For 7 point defects in crystals that contain nitrogen, the maximum atomic spin moment and gap between filled and empty levels given here were computed with rSCAN, using GPAW 26.7.0. The crystal structures used here had been relaxed beforehand with PBEsol.

```
crystal  crystal structure                                                              defect  max. spin moment of an atom (μB)  gap between filled and empty levels (eV)
LiCSN               P6_3mc                                                               25% O                             0.217                                      1.35
Ge3N4                I-43d                                           C-doped, cell of 28 atoms                             0.267                                      1.57
GaAl3N4              P-43m                                          Si-doped, cell of 32 atoms                             0.207                                      0.00
Al2GaN3               P3m1                          Al vacancy (site 2 of 2), cell of 23 atoms                             0.266                                      0.37
Si3N4                I-43d                                    N interstitial, cell of 29 atoms                             0.207                                      0.72
Li3N                P6/mmm  Pt-doped, +1% biaxial strain in the (0001) plane, cell of 32 atoms                             0.426                                      0.00
GaN               wurtzite                                        Ga vacancy, cell of 35 atoms                             0.271                                      0.32
```

A near match in maximum atomic spin moment (0.267 μB for C-doped Ge3N4, 0.271 μB for the Ga vacancy in GaN) does not carry over to the gap between filled and empty levels, which is 1.57 eV for C-doped Ge3N4 and 0.32 eV for the Ga vacancy in GaN. Plotted against each other, the maximum atomic spin moment and the gap between filled and empty levels of these crystals scatter without a clear trend. Taking only the 3 crystals that contain gallium, the gap between filled and empty levels averages 0.23 eV, whereas the others average 0.91 eV.